Results for crystals that contain tellurium: minimum direct gaps

For 14 crystals that contain tellurium, the minimum direct gaps were calculated with VASP at the G0W0@PBEsol level. The results are given in the table. The crystal structures had been relaxed beforehand with PBE. Unlike the other quantities, the mean atomic mass follows from the composition alone and was not obtained from the calculations.

\begin{tabular}{lrr}
\hline
crystal & mean atomic mass (u) & minimum direct gap (eV) \\
\hline
PbTe (rock salt) & 167 & 1.1 \\
HgTe (P3\_221) & 164 & 1.2 \\
CdTe (zinc blende) & 120 & 1.1 \\
ZnTe (zinc blende) & 96 & 1.9 \\
ScCuTe2 (P3m1) & 91 & 1.5 \\
KLaTeS (R3m) & 84 & 3.2 \\
Zn2TeSe (P3m1) & 84 & 1.2 \\
MgTe (zinc blende) & 76 & 3.5 \\
BeTe (zinc blende) & 68 & 4.7 \\
BeTe (wurtzite) & 68 & 3.7 \\
Mg4Te3S (P-4m2) & 64 & 3.2 \\
KScTeS (R3m) & 61 & 2.7 \\
Li2Te (antifluorite) & 47 & 4.4 \\
TeO3 (R-3c) & 44 & 2.5 \\
\hline
\end{tabular}

A higher mean atomic mass is, in most cases, accompanied by a smaller minimum direct gap. BeTe (zinc blende) goes against this: its mean atomic mass is higher than that of TeO3 (68 u against 44 u), yet its minimum direct gap is larger (4.7 eV against 2.5 eV). A further exception is observed for MgTe and KScTeS: the mean atomic mass of MgTe is higher (76 u against 61 u), but its minimum direct gap is larger than that of KScTeS (3.5 eV against 2.7 eV).